## Band gap, electron affinity and ionisation energy of films with (11-20) faces: calculated values

Listed below are 19 films with (11-20) faces with their band gap, electron affinity and ionisation energy. These are calculated values, obtained with LDA in CP2K 2026.2. The crystal structures had been relaxed beforehand with PBEsol.

```
crystal,crystal structure,film,band gap (eV),electron affinity (eV),ionisation energy (eV)
MnHgTeSe(11-20),P3m1,4.4 Å,0.68,4.39,5.08
MgPbO3(11-20),R3c,10.8 Å,0.70,6.54,7.24
CuH(11-20),wurtzite,8.5 Å,0.71,4.15,4.86
YAlN2(11-20),R-3m,8.0 Å,0.73,2.68,3.41
Al3In2Sb5(11-20),R3m,8.9 Å,0.75,4.19,4.94
B2PN(11-20),P3m1,5.8 Å,0.80,4.69,5.50
GaIn2As3(11-20),P3m1,8.4 Å,0.91,4.11,5.01
Zn3CdO4(11-20),P3m1,8.2 Å,0.93,5.31,6.24
CdHg2S3(11-20),P3m1,6.2 Å,1.08,4.65,5.74
SnPb2Se3(11-20),P-3m1,4.3 Å,1.15,3.71,4.86
Si3Ge2Sn(11-20),P3m1,"8.1 Å, H-capped",1.21,3.27,4.48
Al4AsP3(11-20),R3m,7.8 Å,1.24,4.53,5.76
Al4InSb5(11-20),R3m,4.4 Å,1.36,3.90,5.26
Al3InN4(11-20),P3m1,6.4 Å,1.53,4.23,5.76
AlInO3(11-20),R3c,7.7 Å,1.68,5.25,6.93
MgZnO2(11-20),P3m1,4.9 Å,2.12,3.84,5.96
ScAlN2(11-20),P3m1,10.0 Å,2.26,2.29,4.54
ZnS(11-20),P6_3mc,5.7 Å,2.64,3.58,6.22
KBrF6(11-20),R-3,11.3 Å,3.64,5.38,9.02
```

The ionisation energy ranges from 3.41 eV for YAlN2(11-20) to 9.02 eV for KBrF6(11-20). The electron affinity and the ionisation energy tend to rise together: crystals with a larger electron affinity mostly show a higher ionisation energy. This does not hold for MnHgTeSe(11-20) and ZnS(11-20). The electron affinity of MnHgTeSe(11-20) is larger, at 4.39 eV against 3.58 eV, but its ionisation energy is lower, at 5.08 eV against 6.22 eV. Although the electron affinity of Zn3CdO4(11-20) and that of KBrF6(11-20) are almost equal, at 5.31 eV and 5.38 eV, their ionisation energy differs clearly: 6.24 eV against 9.02 eV.